Density, elastic constant C11 and elastic constant C44 for crystals of space group P-43m

The values in the table are not measured but calculated: density, elastic constant C11 and elastic constant C44 for 10 crystals of space group P-43m, obtained with MACE-MPA-0 in MACE. The mean atomic mass in the table is simply derived from the formula of each crystal.

| crystal | density (g/cm³) | C11 (GPa) | C44 (GPa) | mean atomic mass (u) |
|---|---|---|---|---|
| Mg4Cu4AsP3 | 4.30 | 106.41 | 36 | 43 |
| Mg3Pd3P4 | 4.42 | 114.76 | 26 | 52 |
| MgCu3O4 | 4.87 | 126.23 | 36 | 35 |
| Nb2Cd3Bi4 | 7.89 | 56.55 | 9 | 151 |
| MgSc4P4O | 2.98 | 26.55 | 24 | 34 |
| In7Ag4Sn | 7.37 | 60.10 | 12 | 113 |
| Zn3CdO4 | 5.75 | 138.41 | 51 | 47 |
| Ga3BAs4 | 5.11 | 106.16 | 47 | 65 |
| InB3N4 | 5.18 | 369.27 | 96 | 25 |
| GaB3P4 | 3.49 | 174.94 | 84 | 28 |

If we order the crystals by elastic constant C11, the elastic constant C44 mostly increases along the list as well. Not every pair follows this. Although Mg3Pd3P4 has a higher elastic constant C11 than Ga3BAs4 (114.76 GPa against 106.16 GPa), its elastic constant C44 is lower (26 GPa against 47 GPa). Looking down the elastic constant C44 column, the largest value belongs to InB3N4 (96 GPa) and the smallest to Nb2Cd3Bi4 (9 GPa).